Calculated lattice parameter a and lattice parameter b of crystals of space group Cmc2_1 that contain nitrogen

Below are calculated values for 6 crystals of space group Cmc2_1 that contain nitrogen. The table gives the lattice parameter a and lattice parameter b, computed with r2SCAN+D3(BJ) in the unnamed code.

| crystal | a (Å) | b (Å) |
|---|---|---|
| PNF2 | 8.4240 | 5.18 |
| AsNF2 | 8.6594 | 5.42 |
| Ge2N2O | 9.2905 | 5.74 |
| AlGa2N3 | 9.4410 | 5.45 |
| Al2InN3 | 9.7312 | 5.59 |
| Ga2InN3 | 9.8906 | 5.70 |

Ga2InN3 has the largest lattice parameter a in the table, 9.8906 Å. PNF2 has the smallest, 8.4240 Å. The lattice parameter b and the lattice parameter a tend to rise together. A larger lattice parameter b usually comes with a larger lattice parameter a. Ge2N2O and Al2InN3 break the tendency. With 5.74 Å, Ge2N2O has a larger lattice parameter b than Al2InN3, which has 5.59 Å. Yet the lattice parameter a of Ge2N2O, 9.2905 Å, is smaller than that of Al2InN3, 9.7312 Å.